The following table gives the elastic constant C44 and transverse speed of sound of 16 crystals of two elements. Every value in it was calculated with PET-OMAD-S in UPET 0.3.1.

| crystal | C44 (GPa) | transverse speed of sound (km/s) |
|---|---|---|
| LiF (rock salt) | 67.00 | 4.574 |
| SrTl (CsCl type) | 23.24 | 1.215 |
| Mg3Hg (Cu3Au type) | 23.26 | 1.675 |
| CsNa2 (P6_3/mmc) | 1.85 | 1.108 |
| Mg2Si (antifluorite) | 40.43 | 4.508 |
| ScSb (rock salt) | 21.57 | 2.533 |
| RhSb3 (Im-3) | 43.08 | 2.550 |
| ScS (rock salt) | 33.85 | 3.941 |
| SnSb (rock salt) | 16.45 | 1.956 |
| YSb (rock salt) | 21.71 | 2.408 |
| SiO2 (P3_221) | 53.47 | 3.974 |
| Mn2B (I4/mcm) | 196.28 | 4.620 |
| Ge3Sn (P-4m2) | 36.06 | 2.289 |
| Ni3Ge (Cu3Au type) | 111.95 | 3.142 |
| SiC (P-6m2) | 81.21 | 6.653 |
| AlPt (P2_13) | 67.06 | 2.357 |

On the whole, crystals with a higher elastic constant C44 also have a higher transverse speed of sound, though the rule is not strict. Compare AlPt and ScS. The elastic constant C44 is 67.06 GPa for AlPt and 33.85 GPa for ScS, the transverse speed of sound 2.357 km/s and 3.941 km/s. Here the crystal with the higher elastic constant C44 has the lower transverse speed of sound, contrary to the trend.

Another exception I want to point out is Mg3Hg against ScSb: Mg3Hg has the higher elastic constant C44 (23.26 GPa versus 21.57 GPa), but its transverse speed of sound of 1.675 km/s is lower than the 2.533 km/s of ScSb. At one end of the range in elastic constant C44 stands Mn2B with 196.28 GPa, at the other CsNa2 with 1.85 GPa.